**Debye temperature and shear modulus of crystals of space group C2/c**

The following table summarizes the Debye temperature and shear modulus of 12 crystals of space group C2/c, as calculated with the unnamed code at the PBEsol level.

\begin{tabular}{lrr}
\hline
crystal & elastic Debye temperature (K) & shear modulus (GPa) \\
\hline
Mn5B2 & 612.7 & 113.89 \\
YNbO4 & 502.5 & 67.55 \\
FeSO4F & 478.5 & 37.37 \\
Ca2In2O5 & 422.3 & 48.47 \\
LaNbO4 & 416.1 & 53.51 \\
SrCoGe2O6 & 414.2 & 42.93 \\
LaBiO4 & 354.5 & 52.83 \\
LuBiO4 & 346.8 & 57.58 \\
FeTeO4F & 334.9 & 26.89 \\
LaNbS4 & 293.9 & 27.27 \\
Rb2KF3 & 251.5 & 15.41 \\
LaNbSe4 & 216.5 & 21.52 \\
\hline
\end{tabular}

- A higher Debye temperature is generally accompanied by a higher shear modulus, although the trend is not strict.
- Contrary to this tendency, FeSO4F has a higher Debye temperature than LuBiO4 (478.5 K against 346.8 K), while its shear modulus is lower (37.37 GPa against 57.58 GPa).
- The mean Debye temperature amounts to 320.2 K for the 4 crystals that contain lanthanum and to 420.4 K for the others.